Crystals of space group Cmmm that contain oxygen: calculated lattice parameter a, band gap and lattice parameter b

The table below lists the lattice parameter a, band gap and lattice parameter b of 8 crystals of space group Cmmm that contain oxygen, as calculated with AM05 in VASP. It should be kept in mind that the mean atomic mass follows from the composition and was not calculated. Whether all of these crystals can be made is not shown by calculations of this kind. Several may exist only on paper.

```
crystal    mean atomic mass (u)  a (Å)  band gap (eV)  b (Å)
TiSiGe2O8                  29.1  6.230            1.6  6.279
TiSiO4                     23.3  6.245            1.1  6.302
SiGe2SnO8                  35.0  6.264            1.7  6.373
HfSiGe2O8                  40.0  6.251            2.2  6.415
HfTiSi2O8                  34.2  6.284            1.3  6.415
ZrSiGe2O8                  32.7  6.246            2.1  6.444
HfSiO4                     45.1  6.333            1.8  6.506
ScNbO4                     33.6  6.684            2.0  6.886
```

Of the crystals in the table, ScNbO4 has the largest lattice parameter a, at 6.684 Å, and TiSiGe2O8 has the smallest, at 6.230 Å. As a rule, though not without exceptions, the crystals with the larger lattice parameter a are also those with the larger lattice parameter b.

One exception is SiGe2SnO8, compared with ZrSiGe2O8. Although the lattice parameter a of SiGe2SnO8 is larger (6.264 Å against 6.246 Å), its lattice parameter b (6.373 Å) is smaller than that of ZrSiGe2O8 (6.444 Å). Substituting one element by its heavier group neighbours increases the lattice parameter a step by step (TiSiGe2O8 6.230 Å, ZrSiGe2O8 6.246 Å, HfSiGe2O8 6.251 Å). A mean lattice parameter a of 6.248 Å is obtained for the 4 crystals that contain germanium, against 6.386 Å for all others.